For this table we took 13 crystals of space group P3m1 and ran MACE-MPA-0 calculations in MACE to get their elastic constant C13 and transverse speed of sound.

| crystal | C13 (GPa) | transverse speed of sound (km/s) |
|---|---|---|
| CrMoN2 | 241 | 4.66 |
| TaNbVC3 | 216 | 4.49 |
| HfTiVN3 | 172 | 3.80 |
| ZrNbN | 118 | 2.88 |
| Sc2AlGaP4 | 51 | 2.77 |
| Hf2SnPb3O9 | 77 | 2.62 |
| Nb3W2Mo | 233 | 2.57 |
| GaIn2AsP2 | 38 | 2.41 |
| AlCoAg | 72 | 2.24 |
| Ga2InSbAs2 | 28 | 1.96 |
| AlInBiAs | 33 | 1.38 |
| SrMgCuBi2 | 33 | 0.97 |
| AuPd3SnBi | 77 | 0.89 |

Crystals whose transverse speed of sound was higher usually had an elastic constant C13 that was higher as well, with some exceptions. Take GaIn2AsP2 and AuPd3SnBi. GaIn2AsP2 had a higher transverse speed of sound (2.41 km/s vs. 0.89 km/s) but a lower elastic constant C13 (38 GPa vs. 77 GPa), which went against the trend. ZrNbN and Nb3W2Mo broke the pattern too: ZrNbN had the higher transverse speed of sound, 2.88 km/s against 2.57 km/s, yet its elastic constant C13 was lower, 118 GPa against 233 GPa.